The mean nearest-neighbour distance and density given here for 14 crystals of space group Pnnm are results of PBEsol calculations run in VASP.

| crystal | mean nearest-neighbour distance (Å) | density (g/cm³) |
|---|---|---|
| NaO2 | 1.6747 | 2.475 |
| CrB4 | 1.7874 | 4.385 |
| SiSn | 2.4622 | 4.565 |
| FeB4 | 1.7583 | 4.676 |
| CoAs2 | 2.3200 | 7.689 |
| NiCuGe2 | 2.4265 | 7.806 |
| CoTe2 | 2.5370 | 8.300 |
| RhTe2 | 2.6400 | 8.457 |
| OsS2 | 2.3171 | 9.205 |
| PbO2 | 2.1746 | 9.320 |
| AgAuSn2 | 2.8091 | 10.021 |
| PtAs2 | 2.4569 | 10.324 |
| IrTe2 | 2.6591 | 10.383 |
| CdAg3 | 2.8895 | 10.438 |

A larger mean nearest-neighbour distance mostly goes with a higher density in this table. The tendency does not hold for SiSn and PbO2. Although SiSn has a larger mean nearest-neighbour distance, 2.4622 Å against 2.1746 Å, its density of 4.565 g/cm³ is lower than the 9.320 g/cm³ of PbO2.